Calculated ionisation energy, electron affinity and minimum direct gap of films with (100) faces

I used CP2K with LDA to calculate the ionisation energy, electron affinity and minimum direct gap of 13 films with (100) faces. The table collects the results. The crystal structures come from an earlier relaxation with PBE.

<table>
<tr><th>crystal</th><th>crystal structure</th><th>film</th><th>ionisation energy (eV)</th><th>electron affinity (eV)</th><th>minimum direct gap (eV)</th></tr>
<tr><td>YZnAsO(100)</td><td>P4/nmm</td><td>5.9 Å</td><td>3.68</td><td>3.407</td><td>0.269</td></tr>
<tr><td>Ge3SnPb2(100)</td><td>I-4m2</td><td>4.5 Å</td><td>4.59</td><td>4.175</td><td>0.560</td></tr>
<tr><td>Si4Ge(100)</td><td>C2/m</td><td>11.3 Å, H-capped</td><td>4.80</td><td>3.659</td><td>1.182</td></tr>
<tr><td>Si(100)</td><td>C2/m</td><td>10.4 Å, H-capped</td><td>4.82</td><td>3.665</td><td>1.186</td></tr>
<tr><td>Ga2In3As5(100)</td><td>I-4m2</td><td>6.4 Å</td><td>4.96</td><td>4.643</td><td>0.626</td></tr>
<tr><td>Ga2In3As4P(100)</td><td>Imm2</td><td>4.2 Å</td><td>5.20</td><td>4.055</td><td>1.150</td></tr>
<tr><td>GaInAsP(100)</td><td>Pmn2_1</td><td>6.2 Å</td><td>5.32</td><td>4.759</td><td>0.563</td></tr>
<tr><td>Zn3Cd2TeSe4(100)</td><td>Imm2</td><td>6.3 Å</td><td>5.58</td><td>4.173</td><td>1.405</td></tr>
<tr><td>LaAl2BiO6(100)</td><td>I-42m</td><td>8.1 Å</td><td>6.29</td><td>4.143</td><td>2.227</td></tr>
<tr><td>ZrSO(100)</td><td>P4/nmm</td><td>3.6 Å</td><td>6.71</td><td>4.772</td><td>2.097</td></tr>
<tr><td>ZrTiO4(100)</td><td>I-4m2</td><td>5.9 Å</td><td>7.03</td><td>4.575</td><td>2.636</td></tr>
<tr><td>TiO2(100)</td><td>P4_2/mnm</td><td>7.0 Å</td><td>8.05</td><td>6.151</td><td>1.902</td></tr>
<tr><td>GeSnO4(100)</td><td>P-42_1m</td><td>7.0 Å</td><td>8.29</td><td>6.875</td><td>1.418</td></tr>
</table>

The minimum direct gap of ZrTiO4(100), 2.636 eV, is the largest in the table, and that of YZnAsO(100), 0.269 eV, is the smallest. As a rule, the minimum direct gap and the ionisation energy rise together in this table, though not in every case. One deviation concerns Si4Ge(100) and GaInAsP(100): with 1.182 eV against 0.563 eV, Si4Ge(100) has the larger minimum direct gap, yet its ionisation energy, 4.80 eV, is lower than the 5.32 eV of GaInAsP(100). The tendency likewise fails for LaAl2BiO6(100) and GeSnO4(100). With 2.227 eV, LaAl2BiO6(100) has the larger minimum direct gap of the two (GeSnO4(100): 1.418 eV), and still its ionisation energy of 6.29 eV is lower than the 8.29 eV of GeSnO4(100). Separating out the 4 crystals that contain arsenic gives a mean minimum direct gap of 0.652 eV for them and 1.624 eV for the rest. In minimum direct gap, Zn3Cd2TeSe4(100) and GeSnO4(100) are almost equal, at 1.405 eV and 1.418 eV. In ionisation energy they are not, at 5.58 eV and 8.29 eV.